The values of density of states near the Fermi level and volume per atom in the table come from PBEsol calculations in VASP on 10 crystals that contain rhodium. The column for mean atomic mass follows directly from each formula and involves no calculation of the crystal.

```
crystal             mean atomic mass (u)  DOS within 0.2 eV of the Fermi level (states/eV per atom)  volume per atom (Å³)
Sc6RhTe2 (P-62m)                    69.8                                                      1.119                 21.31
LaRh2Si2 (I4/mmm)                   80.2                                                      0.522                 17.13
Ta2Rh (I4/mcm)                     154.9                                                      0.699                 16.71
Al3Rh (Cu3Au type)                  46.0                                                      0.309                 14.19
Pd2RhIr (C2/m)                     127.0                                                      1.467                 14.10
TaRh6W (P4/mmm)                    122.8                                                      0.584                 14.07
RhWS2O2 (Cmmm)                      63.8                                                      0.521                 14.05
NiRh2Ru (P3m1)                      91.4                                                      1.445                 12.81
Co2RhRu (R-3m)                      80.5                                                      1.387                 12.00
Sc3RhC4 (Immm)                      35.7                                                      0.348                 11.35
```

The volume per atom ranges from 11.35 Å³ for Sc3RhC4 to 21.31 Å³ for Sc6RhTe2. In this table, the volume per atom and the mean atomic mass show no clear relation.